# Table of formation energy, density and minimum optical phonon frequency, crystals that contain carbon

Calculated formation energy, density and minimum optical phonon frequency for 9 crystals that contain carbon follow. Method: r2SCAN, program: unnamed code.

| crystal | formation energy (eV/atom) | density (g/cm³) | min. optical phonon at Γ (cm⁻¹) |
|---|---|---|---|
| Li2YB2C (I4/mmm) | -0.275 | 2.926 | 152.3 |
| Al2GeC (P6_3/mmc) | -0.056 | 4.390 | 61.2 |
| V2C (Fd-3m) | -0.474 | 5.766 | 176.8 |
| NiSnC (half-Heusler) | 1.281 | 7.452 | -178.6 |
| TiAlWC (P6_3mc) | -0.535 | 8.451 | 71.6 |
| TaCr3CN3 (P3m1) | -0.440 | 9.149 | 146.5 |
| HfNbMoC (P-6m2) | -0.230 | 10.163 | -51.2 |
| TaNbC2 (P4/mmm) | -0.715 | 11.065 | 181.4 |
| Ta2VC3 (Immm) | -0.662 | 11.841 | 131.6 |

The table shows formation energy falling as minimum optical phonon frequency rises. Crystals with a higher minimum optical phonon frequency mostly have a lower formation energy. Li2YB2C and TiAlWC go against this tendency. Li2YB2C has the higher minimum optical phonon frequency (152.3 cm⁻¹ against 71.6 cm⁻¹), yet its formation energy is higher: -0.275 eV/atom against -0.535 eV/atom. For the 3 crystals that contain tantalum, the mean minimum optical phonon frequency comes to 153.2 cm⁻¹. The other crystals give 38.7 cm⁻¹. In the phonon frequency table, a negative value marks an imaginary frequency, so the structure is not stable as given. Calculations like these say nothing about synthesis. Some of the crystals listed exist only on paper.